Mean nearest-neighbour distance and Fermi velocity, crystals of space group P-3m1

Table lists 9 crystals of space group P-3m1 with mean nearest-neighbour distance and Fermi velocity, calculated with LDA in CP2K.

| crystal | mean nearest-neighbour distance (Å) | mean Fermi velocity (×10⁵ m/s) |
|---|---|---|
| GaAg3 | 2.7756 | 10.6 |
| InAg | 2.8451 | 10.2 |
| NiCuSb2 | 2.5493 | 7.3 |
| In2PN | 2.4694 | 7.2 |
| Ga2PN | 2.2691 | 9.5 |
| Ag3Sn | 2.8457 | 11.4 |
| Al2PN | 2.1813 | 10.4 |
| MnCdTe2 | 2.8819 | 4.1 |
| Zr2CN | 2.2878 | 5.0 |

Mean nearest-neighbour distance versus Fermi velocity: no discernible pattern. Mean nearest-neighbour distance along the group: Al2PN 2.1813 Å, Ga2PN 2.2691 Å, In2PN 2.4694 Å. Rising at every step. The largest mean nearest-neighbour distance belongs to MnCdTe2 (2.8819 Å) and the smallest to Al2PN (2.1813 Å). The Fermi velocity of InAg (10.2 ×10⁵ m/s) is close to that of Al2PN (10.4 ×10⁵ m/s), but their mean nearest-neighbour distance values are 2.8451 Å and 2.1813 Å.